### Data for crystals that contain caesium: calculated formation energy and Debye temperature

The table below lists the formation energy and Debye temperature of 10 crystals that contain caesium. All values were calculated with PBEsol in VASP 6.6.1.

| crystal | formation energy (eV/atom) | elastic Debye temperature (K) |
|---|---|---|
| CsNaNb2O6 (P4/mmm) | -2.4828 | 620 |
| CsLi3F4 (Pm-3m) | -2.3120 | 322 |
| CsLaSe2 (R-3m) | -1.7903 | 195 |
| CsRbCd2Br6 (Fm-3m) | -1.3467 | 174 |
| Cs3KH4 (Pm-3m) | -0.1799 | 170 |
| Cs4Br3Cl (Im-3m) | -1.9162 | 146 |
| CsK3Au4 (Im-3m) | -0.1108 | 122 |
| Cs2ZrBr6 (Fm-3m) | -1.8328 | 119 |
| CsRbPtI6 (F-43m) | -1.0157 | 102 |
| Cs3Rb (Fm-3m) | -0.0072 | 45 |

As a rule, crystals with a higher Debye temperature have a lower formation energy, though the tendency is not strict. One exception is Cs3KH4. Its Debye temperature is higher than that of Cs2ZrBr6 (170 K against 119 K), yet its formation energy is higher (-0.1799 eV/atom against -1.8328 eV/atom). Among these crystals the Debye temperature is highest for CsNaNb2O6 and lowest for Cs3Rb, with values of 620 K and 45 K.